## Point defects in crystals that contain nitrogen compared by defect formation energy and gap between filled and empty levels

Calculations with PBE in GPAW 26.7.0 provided the defect formation energy and gap between filled and empty levels of 9 point defects in crystals that contain nitrogen, which are summarized in the table below.

```
crystal	crystal structure	defect	defect formation energy (eV)	gap between filled and empty levels (eV)
Ti2BrN2Cl	–	Br-on-Cl antisite, sheet, cell of 24 atoms	0.4	0.607
Al2PN	Cm	P vacancy, −2.25% biaxial strain in the (10-10) plane, cell of 31 atoms	1.1	0.000
SiGeSnN4	Pm	Sn-on-Ge antisite (site 1 of 2), cell of 28 atoms	1.2	1.419
Ge5SnN8	Pm	Sn-on-Ge antisite (site 2 of 5), cell of 28 atoms	1.4	1.322
InAlN2	Pmn2_1	H interstitial, cell of 33 atoms	1.5	0.000
Si3Ge3N8	Imm2	Ge-on-Si antisite (6-fold site), cell of 28 atoms	2.5	2.077
BN	wurtzite	N-on-B antisite, cell of 36 atoms	7.3	1.540
AlN	–	Al vacancy, sheet, cell of 31 atoms	8.2	0.000
Si5GeN8	Pm	Si vacancy (site 2 of 5), cell of 27 atoms	11.2	0.000
```

The mean gap between filled and empty levels is 1.161 eV for the crystals outside the group of 3 that contain aluminium, and 0.000 eV within that group. No clear connection between the defect formation energy and the gap between filled and empty levels can be seen in these data.

Defect energies here refer to neutral defects and to exchange of atoms with the pure elements.